The table covers 9 crystals of four elements. Each row gives effective hole mass, effective electron mass and minimum direct gap as calculated with LDA, using SIESTA. For the structures, I rely on relaxations done with PBEsol before the present calculations.

```
crystal,structure,hole mass (mₑ),electron mass (mₑ),minimum direct gap (eV)
SiGeSn2O8,Cmmm,1.37,0.23,1.16
YScGaN3,P3m1,0.65,0.35,1.69
Al2GaBN4,Cm,0.79,0.41,3.61
AlInTeC,R3m,0.21,0.10,0.67
Li2CdSiSe4,I-4,0.88,0.23,2.46
Al3Ga3In2N8,Pm,0.55,0.19,1.61
ZrTiPb2O6,I4mm,0.50,0.78,2.54
InBiC3N6,R3c,2.43,1.27,2.61
SiGeSn2O6,R3,0.50,0.85,2.99
```

Of all the crystals here, InBiC3N6 comes out with the largest effective electron mass (1.27 mₑ), while AlInTeC has the smallest (0.10 mₑ). Crystals with a larger minimum direct gap mostly have a larger effective electron mass as well, though not without exception. Al2GaBN4 and InBiC3N6 go against this: Al2GaBN4 has the larger minimum direct gap (3.61 eV against 2.61 eV), yet its effective electron mass is smaller, 0.41 mₑ against 1.27 mₑ. Averaged over the crystals that contain aluminium, 3 in all, the effective electron mass is 0.23 mₑ. For the rest it is 0.62 mₑ.